**Effective hole mass, Poisson's ratio and bulk modulus of crystals that contain tellurium**

Listed below are the effective hole mass, Poisson's ratio and bulk modulus of 9 crystals that contain tellurium, as calculated using PBE and the CP2K 2026.2 code.

```
crystal,structure,hole mass (mₑ),Poisson's ratio,bulk modulus (GPa)
ZnTe,zinc blende,0.2,0.2816,44
ZnCdTe2,R3m,0.1,0.3116,40
SnPb4Te5,I4/mmm,0.1,0.2310,39
PbTe,rock salt,0.1,0.2352,39
MgTe,zinc blende,0.4,0.2879,33
ZnGaInTe4,I-4,0.2,0.2496,28
Pb6TeSe3S2,Cm,0.4,0.2616,27
GaInHgTe4,I-4,0.2,0.2689,24
Li3NbTeS3,R3m,1.9,0.2501,10
```

Of all entries, ZnCdTe2 shows the highest Poisson's ratio, 0.3116, and SnPb4Te5 the lowest, 0.2310. In the present data, the effective hole mass gives no reliable indication of the Poisson's ratio. Those 3 crystals that contain lead show a mean Poisson's ratio of 0.2426, whereas the others show 0.2749.